Here we report the minimum direct gap, ionisation energy and electron affinity for 16 films that contain oxygen, all calculated with HSE03 using the unnamed code. Before these calculations, we relax all crystal structures with PBEsol.

| crystal | crystal structure | film | minimum direct gap (eV) | ionisation energy (eV) | electron affinity (eV) |
|---|---|---|---|---|---|
| TiO2(110) | P4_2/mnm | 9.7 Å | 2.64 | 8.4 | 5.719 |
| ZrTiO4(100) | Pmn2_1 | 3.9 Å | 5.67 | 8.5 | 2.852 |
| TaAlO4(001) | C2/m | 18.4 Å | 5.31 | 7.8 | 2.590 |
| Sc2TiSiO7(010) | Cm | 13.0 Å | 5.38 | 7.2 | 1.823 |
| KLaTi2O6(100) | I-42m | 5.5 Å | 4.49 | 5.9 | 1.392 |
| Y2Si2O7(110) | C2/m | 5.4 Å | 5.07 | 7.1 | 2.019 |
| Li2NbBiO6(11-20) | R-3 | 5.2 Å | 2.44 | 7.7 | 5.280 |
| MgCdO2(10-10) | R-3m | 4.5 Å | 0.22 | 4.8 | 4.576 |
| ZrSeO(001) | P2_13 | 8.7 Å | 2.42 | 5.0 | 2.849 |
| NbVO5(010) | Cm | 3.7 Å | 3.53 | 7.7 | 4.259 |
| ZnCdO2(11-20) | P3m1 | 6.8 Å | 2.07 | 6.5 | 4.469 |
| Ta2O5(010) | Cmmm | 6.5 Å | 4.23 | 6.5 | 3.329 |
| Y2Hf2O7(010) | C2/m | 4.7 Å | 4.27 | 5.9 | 1.681 |
| SiGeO4(010) | Cmmm | 9.2 Å | 3.60 | 8.6 | 4.990 |
| HfO2(100) | P4_2/nmc | 8.9 Å | 4.45 | 5.8 | 1.438 |
| YNbO4(100) | P2_1 | 5.1 Å | 4.05 | 7.7 | 3.758 |

A larger electron affinity generally goes with a smaller minimum direct gap in this table. ZrTiO4(100) breaks the pattern relative to Y2Hf2O7(010). Its electron affinity is larger (2.852 eV against 1.681 eV), while its minimum direct gap is larger (5.67 eV against 4.27 eV). The table's largest electron affinity belongs to TiO2(110) (5.719 eV), its smallest to KLaTi2O6(100) (1.392 eV). ZrTiO4(100) and ZrSeO(001) match closely in electron affinity (2.852 eV against 2.849 eV) and still differ clearly in minimum direct gap (5.67 eV against 2.42 eV). Averaged over the 3 crystals that contain niobium, the electron affinity comes to 4.432 eV. The other crystals give a mean of 3.056 eV.